### Results for films that contain oxygen: minimum direct gap and electron affinity

I ran PBE+D4 calculations in VASP for 11 films that contain oxygen, and the table gives the resulting minimum direct gap and electron affinity. These values refer to structures relaxed beforehand with PBE.

```
crystal        crystal structure                    film  minimum direct gap (eV)  electron affinity (eV)
La2O3(0001)                P-3m1                  18.5 Å                    3.991                     1.6
CsClO4(001)                F-43m                  16.2 Å                    5.215                     1.8
Al2O3(100)                  C2/m                  11.6 Å                    4.461                     2.6
LaBO3(010)                P2_1/m                  10.3 Å                    3.796                     2.6
Mg2ZnO3(010)                Immm                   4.3 Å                    2.242                     2.8
MgSiO3(100)                 C2/m                   6.3 Å                    4.932                     2.9
Si5Se2O8(001)                  –  9 Å, Se at the surface                    2.438                     4.1
SiO2(001)                      –   9 Å, O at the surface                    3.548                     4.6
ZnO(10-10)              wurtzite                  11.4 Å                    0.903                     4.9
InHO2(100)                Pmn2_1                   6.7 Å                    1.638                     5.1
Ag2O3(010)                  Fdd2                  12.9 Å                    0.322                     6.4
```

The minimum direct gap and the electron affinity broadly move in opposite directions. Crystals with a larger minimum direct gap mostly have a smaller electron affinity. One departure from the trend: MgSiO3(100) has a larger minimum direct gap than LaBO3(010) (4.932 eV versus 3.796 eV), while its electron affinity is larger (2.9 eV versus 2.6 eV).